### Crystals of space group P2_1 that contain platinum: lattice parameter c, lattice parameter b and density

We compute the lattice parameter c, lattice parameter b and density of 9 crystals of space group P2_1 that contain platinum with PET-OMat-S, using UPET, and collect the results in the table.

| crystal | c (Å) | b (Å) | density (g/cm³) |
|---|---|---|---|
| Al2CoPt | 4.77 | 4.784 | 9.43 |
| CoPtSi2 | 4.77 | 4.688 | 10.04 |
| Al2NiPt | 4.78 | 4.800 | 9.35 |
| MgAlPt2 | 5.02 | 4.990 | 11.80 |
| PdPtSiGe | 5.84 | 4.635 | 10.11 |
| Pt2BiP3 | 6.05 | 6.043 | 10.44 |
| Pt2Sb2PCl | 6.42 | 6.249 | 9.12 |
| Pt2Bi3P | 6.66 | 6.547 | 12.19 |
| Al4AgAu2Pt | 6.91 | 6.441 | 9.74 |

Crystals with a larger lattice parameter c mostly have a larger lattice parameter b as well. PdPtSiGe and Al2CoPt run against this tendency: PdPtSiGe has the larger lattice parameter c of the two (5.84 Å against 4.77 Å), yet its lattice parameter b, 4.635 Å, is smaller than that of Al2CoPt, 4.784 Å. The table places Pt2Bi3P at the top in lattice parameter b, with 6.547 Å, and PdPtSiGe at the bottom, with 4.635 Å. The mean lattice parameter b reaches 6.280 Å among the 3 crystals that contain phosphorus and 5.056 Å among the rest.